Computed values for point defects in crystals that contain silicon: change in volume per atom and maximum atomic spin moment

Calculations with HSE06 in VASP 6.6.1 gave the change in volume per atom and maximum atomic spin moment of 8 point defects in crystals that contain silicon. The table below shows the results.

| crystal | crystal structure | defect | change in volume (%) | max. spin moment of an atom (μB) |
|---|---|---|---|---|
| Si | Cmcm | Mo-doped, cell of 36 atoms | 1.20 | 1.739 |
| SiC2N4 | Pn-3m | Ga-doped, cell of 56 atoms | 0.74 | 0.330 |
| ZnSiO3 | R3m | 16.7% N | 1.04 | 0.580 |
| Si3Bi2O9 | P6_3/m | Ti-doped, cell of 28 atoms | -2.86 | 0.867 |
| SiC | zinc blende | 3.7% V | 0.70 | 1.009 |
| BaSi2 | P4_332 | Al-doped, cell of 48 atoms | 0.61 | 0.101 |
| SiN2 | Pa-3 | Se-doped, cell of 24 atoms | 8.95 | 0.312 |
| SiO2 | P6_322 | H-doped, cell of 36 atoms | 1.34 | 0.209 |

No clear link between the maximum atomic spin moment and the change in volume per atom appears in these data. The smallest maximum atomic spin moment is found for Al-doped BaSi2, with 0.101 μB. The largest is found for Mo-doped Si, with 1.739 μB.